## A survey of crystals that contain fluorine by calculated density and elastic constant C11

In what follows, 7 crystals that contain fluorine are compared by their density and elastic constant C11, all calculated with SevenNet-0 in SevenNet 0.13.0.

| crystal | structure | density (g/cm³) | C11 (GPa) |
|---|---|---|---|
| YHF2 | P4/mmm | 2.5 | 191 |
| MgSc2N2F2 | F-43m | 3.1 | 126 |
| CaTiO2F2 | R3m | 3.8 | 161 |
| BaCaF4 | R-3m | 4.0 | 80 |
| LiAgF2 | P4/mmm | 4.6 | 61 |
| Ag2SnF6 | P-31m | 5.1 | 51 |
| TlBiF4 | P-42_1m | 5.9 | 37 |

Broadly, the density and the elastic constant C11 move in opposite directions, with some exceptions. Against this tendency, CaTiO2F2 has a higher density than MgSc2N2F2 (3.8 g/cm³ against 3.1 g/cm³) but a higher elastic constant C11 (161 GPa against 126 GPa). Of the crystals listed, YHF2 has the highest elastic constant C11, 191 GPa, and TlBiF4 the lowest, 37 GPa.